The values in the table were not taken from experiment but calculated with r2SCAN in VASP: they gave the maximum atomic spin moments of 9 crystals that contain tungsten. Before these calculations, the crystal structures had been relaxed with PBE+U. The mean atomic mass needed no calculation of the kind described above, since it followed from the formula alone.

<table>
<tr><th>crystal</th><th>max. spin moment of an atom (μB)</th><th>mean atomic mass (u)</th></tr>
<tr><td>Fe6WO12 (P1)</td><td>4.08</td><td>37.4</td></tr>
<tr><td>RbFeW2O8 (P-3m1)</td><td>4.20</td><td>53.1</td></tr>
<tr><td>Mn3WO6 (P-1)</td><td>4.51</td><td>44.5</td></tr>
<tr><td>Sr4Cr3WO12 (P4/mmm)</td><td>2.68</td><td>44.1</td></tr>
<tr><td>Mn2Ni2W2O9 (P-3c1)</td><td>4.49</td><td>49.3</td></tr>
<tr><td>Rb2CrW3O12 (C2/m)</td><td>1.99</td><td>53.7</td></tr>
<tr><td>Ca4Fe6WO16 (Fmm2)</td><td>3.97</td><td>34.6</td></tr>
<tr><td>KVW2O8 (Imma)</td><td>1.76</td><td>48.8</td></tr>
<tr><td>Li2Fe3WO8 (Cc)</td><td>4.03</td><td>35.2</td></tr>
</table>

Knowing the maximum atomic spin moment of a crystal in this set did not tell us much about its mean atomic mass. For the 4 entries that contain iron, the mean maximum atomic spin moment came to 4.07 μB, whereas the other entries gave 3.09 μB. Reading down the column, we found the largest maximum atomic spin moment for Mn3WO6 (4.51 μB) and the smallest maximum atomic spin moment for KVW2O8 (1.76 μB).